**Comparison of crystals that contain iron by maximum atomic spin moments**

Below are the maximum atomic spin moments of 10 crystals that contain iron, obtained from r2SCAN calculations in VASP. Geometries come from a separate, earlier relaxation with PBE+U. The mean atomic mass requires no calculation, since the formula alone fixes it.

| crystal | structure | max. spin moment of an atom (μB) | mean atomic mass (u) |
|---|---|---|---|
| Sr5Fe2IrO10 | I4/mmm | 3.79 | 50 |
| TiFeSbO6 | P4_2nm | 4.16 | 36 |
| V3FeO7 | R-3 | 3.96 | 29 |
| K6FeSi2O8 | P-1 | 3.61 | 28 |
| Ba2FeF6 | Cmce | 3.67 | 49 |
| K3FeF6 | Fm-3m | 4.29 | 29 |
| Ti2CrFeO6 | P1 | 3.59 | 30 |
| Cs3Zn2FeF9 | P6_3/mmc | 3.71 | 50 |
| Fe4GeO7 | P3 | 3.97 | 34 |
| SrCaFe4O8 | Imm2 | 3.84 | 34 |

Ranked by maximum atomic spin moment, the crystals show no orderly sequence in mean atomic mass. At the top of the maximum atomic spin moment scale stands K3FeF6 with 4.29 μB, at the bottom Ti2CrFeO6 with 3.59 μB.